PET-OMAD-S calculations in UPET gave the defect formation energy and maximum shift of a host atom listed here for 13 point defects in crystals that contain tellurium.

```
crystal	crystal structure	defect	defect formation energy (eV)	max. shift of a host atom (Å)
TiBeTeC	R3m	C vacancy, cell of 27 atoms	-2.3	1.57
Cd6TeSe2S3	Cm	S-on-Se antisite (site 2 of 2), cell of 36 atoms	-0.1	0.09
GaSnTe2	P4/mmm	Ga vacancy, cell of 31 atoms	0.6	0.18
AgInTe2	R3m	Ag-on-In antisite, cell of 28 atoms	0.7	0.11
Cd2HgTe3	I-4m2	Cd interstitial, cell of 31 atoms	0.8	2.74
Bi5SbTe9	–	Bi-on-Te antisite (site 7 of 9), sheet, cell of 30 atoms	0.8	0.13
PtTe	R-3m	Pt vacancy, −1% biaxial strain in the (0001) plane, cell of 27 atoms	1.0	0.50
ZnCd3Te4	P-43m	H interstitial, cell of 33 atoms	1.2	0.61
CdHg5Te6	P31m	Hg vacancy (site 1 of 2), cell of 35 atoms	1.4	0.36
ZnHg4Te5	R3m	Hg vacancy (site 4 of 4), cell of 29 atoms	1.4	0.38
Cd2TeSe	P3m1	Se-on-Cd antisite (next to 1 Se and 3 Te), cell of 36 atoms	2.2	0.18
Cd8Te3Se5	Cm	Cd vacancy (site 7 of 8), cell of 31 atoms	2.6	0.31
Ti5Te4	I4/m	Ti-on-Te antisite, cell of 27 atoms	4.4	0.18
```

No clear relation between maximum shift of a host atom and defect formation energy was found in this table. The highest defect formation energy was found for the Ti-on-Te antisite in Ti5Te4, at 4.4 eV. The lowest defect formation energy was that of the C vacancy in TiBeTeC, at −2.3 eV. The defects are neutral, and their energies are for atoms exchanged with the pure elements.